**Calculated volume per atom, shear modulus, density and elastic constant C11 of crystals that contain antimony**

Set out below are the volume per atom, shear modulus, density and elastic constant C11 of 14 crystals that contain antimony. Every value was calculated with UPET, using PET-OMat-S.

```
crystal             volume per atom (Å³)  shear modulus (GPa)  density (g/cm³)  C11 (GPa)
AlNi2SbO6 (R3)                     10.27               104.92            5.858        338
B5SbAs3P (R3m)                     14.40               109.74            4.976        276
Al3SbPN (P3m1)                     19.40                25.09            3.534         88
SrTiNi2Sb2 (R3m)                   21.59                41.58            6.364        141
AuSnSb (P2_13)                     25.69                15.58            9.425         96
Al2SbAs (P-4m2)                    26.76                32.76            3.888        108
Ga5Sb3AsP (R3m)                    26.90                30.94            5.061         96
Ga3BiSbP (P3m1)                    28.05                25.73            5.633         82
Ga7InSb8 (F-43m)                   30.84                26.51            5.307         64
In5SbAs4 (I-4m2)                   30.99                23.50            5.334         81
GaIn3Sb2As2 (R3m)                  31.46                22.03            5.328         76
Ga5Bi2Sb3 (R3m)                    31.52                23.87            5.964         74
Al2Ga3Bi2Sb3 (R3m)                 31.52                25.19            5.513         77
Cs2AgSbBr6 (Fm-3m)                 36.82                 7.48            4.397         31
```

Taken as a whole, the table shows the elastic constant C11 decreasing as the volume per atom increases, albeit not in every case. The tendency does not hold for Al2SbAs and Al3SbPN. Although the volume per atom of Al2SbAs is larger (26.76 Å³ as against 19.40 Å³), its elastic constant C11 of 108 GPa is higher than the 88 GPa of Al3SbPN. Of the crystals in the table, AlNi2SbO6 has the highest elastic constant C11, at 338 GPa, and Cs2AgSbBr6 the lowest, at 31 GPa.